**Minimum optical phonon frequency, bulk modulus, volume per atom and formation energy of crystals that contain carbon**

The table below gathers 10 crystals that contain carbon and gives their minimum optical phonon frequency, bulk modulus, volume per atom and formation energy, all calculated with PBE in VASP.

\begin{tabular}{lrrrr}
\hline
crystal & min. optical phonon at Γ (cm⁻¹) & bulk modulus (GPa) & volume per atom (Å³) & formation energy (eV/atom) \\
\hline
GePb2C (P-4m2) & 39.6 & 48.6 & 26.076 & 0.99 \\
K2PtC2 (P-3m1) & 51.7 & 39.2 & 24.607 & -0.16 \\
In2TeC (R3m) & 55.5 & 44.9 & 25.691 & 0.47 \\
Si6SnC (P-42m) & 82.5 & 90.2 & 18.994 & 0.31 \\
CaMgC4 (Cm) & 107.9 & 56.6 & 14.316 & 0.17 \\
ZrHfCN (P4/mmm) & 180.6 & 245.6 & 12.346 & -1.41 \\
TaSiC2 (P-4m2) & 192.4 & 193.6 & 12.511 & 0.18 \\
Ti3TaC4 (Pm-3m) & 209.3 & 271.5 & 10.475 & -0.89 \\
TiSi2C3 (I-4m2) & 213.8 & 190.1 & 11.409 & -0.13 \\
BPC2 (P222\_1) & 377.5 & 250.7 & 8.345 & 0.18 \\
\hline
\end{tabular}

The minimum optical phonon frequency and the volume per atom tend to pull in opposite directions: where the minimum optical phonon frequency is higher, the volume per atom is usually smaller. Not every crystal follows suit. Although In2TeC exceeds K2PtC2 in minimum optical phonon frequency, with 55.5 cm⁻¹ against 51.7 cm⁻¹, its volume per atom of 25.691 Å³ is larger than that of K2PtC2, which is 24.607 Å³. The minimum optical phonon frequency spans a range from 39.6 cm⁻¹ for GePb2C up to 377.5 cm⁻¹ for BPC2.